The minimum direct gaps shown here for 15 crystals that contain aluminium were obtained by calculation, with LDA as the method and GPAW 26.7.0 as the program. Before these calculations, the structures had been relaxed with a different method, r2SCAN. The mean atomic mass comes straight from the formula and is not an outcome of the calculations.

```
crystal	structure	minimum direct gap (eV)	mean atomic mass (u)
Al2SiO5	C2/c	5.955	20
AlPO4	C222_1	5.477	20
Al2O3	R3m	4.224	20
Na3AlP2	Ibam	1.481	26
CaHfAl2O6	P4/mmm	2.780	37
AlInO3	R-3	2.817	38
Sr2NbAlO6	Fm-3m	2.993	39
TiAl2PbO6	P4/mmm	0.976	41
Al4GaB3As8	Cm	0.505	51
Al3SbAs2	I-4m2	1.044	59
Al3SbAs2	Cm	1.012	59
Al5Ga3As8	P1	1.133	59
La2AlBiO6	P-6m2	2.762	61
Al2InSbAs2	Imm2	0.302	73
AlSb	wurtzite	0.919	74
```

- The largest minimum direct gap in the table belongs to Al2SiO5, at 5.955 eV, and the smallest to Al2InSbAs2, at 0.302 eV.
- The minimum direct gap and the mean atomic mass tend to run against each other. Where the minimum direct gap is larger, the mean atomic mass is mostly lower.
- One exception is La2AlBiO6 compared with TiAl2PbO6. Although the minimum direct gap of La2AlBiO6 is larger, at 2.762 eV against 0.976 eV, its mean atomic mass of 61 u is higher than the 41 u of TiAl2PbO6.
- Sr2NbAlO6 and Na3AlP2 also fail to follow the pattern. The values 2.993 eV and 1.481 eV give Sr2NbAlO6 the larger minimum direct gap, but Sr2NbAlO6 reaches a mean atomic mass of 39 u, which is higher than the 26 u of Na3AlP2.
- The 8 crystals that contain oxygen have a mean minimum direct gap of 3.498 eV, the others one of 0.914 eV.
- With minimum direct gaps of 2.780 eV and 2.762 eV, CaHfAl2O6 and La2AlBiO6 are nearly level, whereas their mean atomic masses of 37 u and 61 u are not.